For 11 films with (11-20) faces, the mean nearest-neighbour distance and work function were obtained from PBEsol calculations carried out in the unnamed code, and the results are compiled below.

| crystal | crystal structure | film | mean nearest-neighbour distance (Å) | work function (eV) |
|---|---|---|---|---|
| VMoN2(11-20) | P-6m2 | 5.6 Å | 1.987 | 4.4 |
| ZrTiC2(11-20) | R-3m | 6.4 Å | 2.057 | 3.4 |
| HfTiNbN3(11-20) | P3m1 | 9.3 Å | 2.077 | 3.3 |
| ZnBe6Ni(11-20) | R-3m | 9.2 Å | 2.189 | 5.1 |
| Al6NiCuPt2(11-20) | P3m1 | 4.1 Å | 2.481 | 4.7 |
| Ni2Pd3Te5(11-20) | – | 10 Å, Ni at the surface | 2.586 | 4.6 |
| Fe2Pd3Te5(11-20) | – | 10 Å, Fe at the surface | 2.591 | 4.6 |
| TaGe2(11-20) | P6_222 | 6.6 Å | 2.611 | 4.3 |
| Pd3Pt2Te5(11-20) | – | 10 Å, Pt at the surface | 2.685 | 4.7 |
| PdTe(11-20) | NiAs type | 10.4 Å | 2.686 | 4.7 |
| ThCd2(11-20) | P6/mmm | 12.5 Å | 3.029 | 4.0 |

The mean nearest-neighbour distance and the work function of the listed crystals do not appear to be correlated in any clear way.